Listed below are 10 crystals of four elements together with their minimum direct gap and effective electron mass. Each value is the result of an r2SCAN calculation performed in Quantum ESPRESSO 7.5. The geometries were taken from an earlier relaxation carried out with PBEsol.

```
crystal	minimum direct gap (eV)	electron mass (mₑ)
LaYAl2O6 (R32)	5.319	1.6
KLaHf2O6 (Amm2)	4.042	0.6
RbScH8N4 (P4/n)	3.594	0.5
K3TaNb2O9 (Cm)	2.756	0.5
Ba2CaTi3O9 (Cmm2)	2.740	0.7
KLaTi2O6 (Pmm2)	2.643	0.6
YSc3B2N6 (Cm)	2.635	1.3
LiZnAgS2 (I-4m2)	1.374	0.1
Ba2NiPtO6 (P3m1)	1.246	2.2
Sr2NiPtO6 (P-3m1)	1.228	1.2
```

The effective electron mass and the minimum direct gap do not appear to be related in any systematic way here. Averaged over the 3 crystals that contain lanthanum, the minimum direct gap is 4.001 eV. For the others, the average is 2.225 eV. The largest minimum direct gap in the table belongs to LaYAl2O6 (5.319 eV), the smallest to Sr2NiPtO6 (1.228 eV).

These results do not demonstrate that all of the crystals can be made, and some exist only as hypothetical structures.